The table lists the outward shift of the neighbours and maximum shift of a host atom of 16 point defects in crystals that contain tellurium. All values were calculated with PBE in the unnamed plane-wave code.

| crystal | crystal structure | defect | mean outward shift of neighbours (Å) | max. shift of a host atom (Å) |
|---|---|---|---|---|
| ZrHfTe2S2 | – | Te vacancy (next to 1 Hf and 2 Zr), sheet, cell of 35 atoms | 0.3 | 0.35 |
| Sc3BiTe3Se2S | – | Te vacancy (next to 3 Sc), sheet, cell of 19 atoms | 0.3 | 0.29 |
| AgInTe2 | I-42d | Te-on-In antisite, cell of 32 atoms | 0.2 | 0.21 |
| Ge2Sb2Te5 | Cm | Te vacancy (site 3 of 5), cell of 35 atoms | 0.2 | 0.45 |
| Pb4TeSeS2 | P2/m | Pb vacancy (next to 3 S, 2 Se and 1 Te), cell of 31 atoms | 0.1 | 0.28 |
| Li2ZrTeO6 | R3 | Zr vacancy, cell of 39 atoms | 0.1 | 2.43 |
| Mg2Cd2TeSe3 | P3m1 | Mg vacancy (next to 4 Se), cell of 31 atoms | 0.1 | 0.21 |
| Mg4Te3S | P3m1 | Mg vacancy (site 2 of 4), cell of 31 atoms | 0.1 | 0.15 |
| MoTe2 | – | Mo-on-Te antisite (site 1 of 2), sheet, cell of 36 atoms | 0.0 | 0.23 |
| Hg2TeS | P-4m2 | Hg-on-Te antisite, −0.5% biaxial strain in the (001) plane, cell of 32 atoms | -0.1 | 0.74 |
| Bi2Te3 | – | Te vacancy (3-fold site), sheet, cell of 34 atoms | -0.1 | 0.14 |
| ZnCdTe2 | R3m | Zn vacancy, cell of 27 atoms | -0.1 | 0.29 |
| ZnTe | zinc blende | Zn vacancy, cell of 31 atoms | -0.2 | 0.15 |
| CdTe | zinc blende | Cd vacancy, cell of 31 atoms | -0.2 | 0.23 |
| Zn5TeSe3S | Imm2 | Zn vacancy (site 2 of 5), cell of 29 atoms | -0.2 | 0.62 |
| Ga2Te2S | Cc | Ga vacancy (next to 1 S and 3 Te), cell of 39 atoms | -0.4 | 1.22 |

No systematic trend links the maximum shift of a host atom to the outward shift of the neighbours in this set. At 2.43 Å, the maximum shift of a host atom of the Zr vacancy in Li2ZrTeO6 is the largest in the set. At 0.14 Å, that of the Te vacancy in Bi2Te3 is the smallest.